I calculated the densities of states near the Fermi level of 11 crystals that contain selenium with r2SCAN in the unnamed plane-wave code, and the results are in the table below. The relaxation of the structures was done separately, with r2SCAN+D3(BJ), before these calculations. The mean atomic mass in the table is not a result of the calculations. It follows directly from the formula.

| crystal | mean atomic mass (u) | DOS within 0.2 eV of the Fermi level (states/eV per atom) |
|---|---|---|
| Nb3SeS5 (R3) | 57.55 | 0.603 |
| NbMoSeS3 (P3m1) | 60.67 | 0.437 |
| NbSeS (R3m) | 67.98 | 0.910 |
| NbSnSe2S2 (P3m1) | 72.28 | 0.395 |
| PdSe2 (CdI2 type) | 88.12 | 0.382 |
| PdSe2 (Pnnm) | 88.12 | 0.541 |
| TaSeS (R3m) | 97.33 | 0.747 |
| ReSeS (R3m) | 99.08 | 0.973 |
| TaSe2 (P6_3/mmc) | 112.96 | 0.782 |
| ZrHfTe2Se2 (P2/m) | 113.81 | 0.081 |
| TaPtSe4 (P2/m) | 115.32 | 0.509 |

The density of states near the Fermi level ranges from 0.081 states/eV per atom for ZrHfTe2Se2 to 0.973 states/eV per atom for ReSeS. Comparing the density of states near the Fermi level with the mean atomic mass, there is no clear relation between them for this set of crystals. One limitation is that calculations of this kind can't tell whether all these crystals can be made. Some of them have only been described on paper.